## Calculated maximum shift of a host atom and outward shift of the neighbours of point defects in crystals that contain oxygen

In this experiment the maximum shift of a host atom and outward shift of the neighbours of 10 point defects in crystals that contain oxygen were computed with SevenNet-0, and SevenNet was used for all runs. The table collects the results.

```
crystal     crystal structure                                                                      defect  max. shift of a host atom (Å)  mean outward shift of neighbours (Å)
CsAlO2                  Fd-3m                                                 O vacancy, cell of 31 atoms                          0.286                                 -0.29
ScZn3GaO6                 R3m                           Ga-on-Zn antisite (site 3 of 3), cell of 33 atoms                          0.110                                 -0.10
AlGa3O6                    Cm                                   O vacancy (site 2 of 6), cell of 29 atoms                          0.276                                 -0.09
Al2O3                    R-3c                                                 O vacancy, cell of 39 atoms                          0.253                                 -0.08
ZnO                 rock salt                                                 O vacancy, cell of 53 atoms                          0.075                                 -0.07
SiO2                 P4_2/mnm        O vacancy, +1.5% biaxial strain in the (001) plane, cell of 23 atoms                          0.168                                 -0.04
ZrHfO4                  P-4m2  Hf-on-Zr antisite, +1% biaxial strain in the (001) plane, cell of 24 atoms                          0.034                                 -0.03
Li2HfMoO6                  R3                                         Li-on-Hf antisite, cell of 40 atoms                          0.324                                  0.09
ZrTi3O8                    Cm                           Zr-on-Ti antisite (site 2 of 3), cell of 36 atoms                          0.160                                  0.11
Ba3Nb2ZnO9              P-3m1                                                Nb vacancy, cell of 29 atoms                          0.370                                  0.26
```

No crystal here exceeds the Nb vacancy in Ba3Nb2ZnO9 in outward shift of the neighbours, which reaches 0.26 Å, and none falls below the O vacancy in CsAlO2, which comes to -0.29 Å. For this set of crystals, knowing the maximum shift of a host atom says little about the outward shift of the neighbours. Splitting the table into the 3 crystals that contain aluminium and the rest gives mean outward shift of the neighbours values of -0.15 Å and 0.03 Å.